## Calculated density and formation energy for crystals of space group Pm that contain sulfur

The table below gives the density and formation energy of 10 crystals of space group Pm that contain sulfur, calculated with PET-OMat-S in UPET.

| crystal | density (g/cm³) | formation energy (eV/atom) |
|---|---|---|
| Mg3Zn2Cd3S8 | 3.529 | -0.968 |
| ZnCd7Te4Se2S2 | 5.279 | -0.526 |
| Al2GaTe2S2 | 3.966 | -0.487 |
| Zn2Cd2Te2SeS | 5.219 | -0.531 |
| Cu3AgAs4S4 | 4.855 | -0.145 |
| MgHg3S4 | 6.032 | -0.441 |
| BaZn4Pb7S12 | 6.182 | -0.714 |
| Cd3HgSe2S2 | 5.588 | -0.503 |
| Nb2Mo2Se5S | 6.820 | -0.666 |
| Zn4Te2SeS | 5.099 | -0.588 |

If we sort the table by density, Nb2Mo2Se5S comes out on top with 6.820 g/cm³ and Mg3Zn2Cd3S8 at the bottom with 3.529 g/cm³. If you look for a link between formation energy and density in these data, you will not find a clear one.